# Crystals that contain aluminium: mean nearest-neighbour distance and shear modulus

Here are 8 crystals that contain aluminium. Their mean nearest-neighbour distance and shear modulus were calculated with MACE-MPA-0 in MACE.

\begin{tabular}{lrrr}
\hline
crystal & structure & mean nearest-neighbour distance (Å) & shear modulus (GPa) \\
\hline
Al4PtIr2 & C2/m & 2.52 & 39.61 \\
AlGa2SbAs2 & Imm2 & 2.51 & 28.40 \\
Al6NiAg3 & P-3m1 & 2.56 & 24.94 \\
AlNi2AgTe4 & I-42m & 2.56 & 17.50 \\
Al2Ga4SbAs4P & C2 & 2.46 & 33.19 \\
Al7GaAu4 & R3m & 2.62 & 41.62 \\
La2ScAlO6 & P2\_1/c & 2.05 & 90.83 \\
Ti2Al6Co2NiCu & Pmm2 & 2.57 & 64.72 \\
\hline
\end{tabular}

In this set, the mean nearest-neighbour distance shows no clear trend with the shear modulus. At 2.62 Å, the mean nearest-neighbour distance of Al7GaAu4 is the largest here. The mean nearest-neighbour distance of La2ScAlO6, 2.05 Å, is the smallest.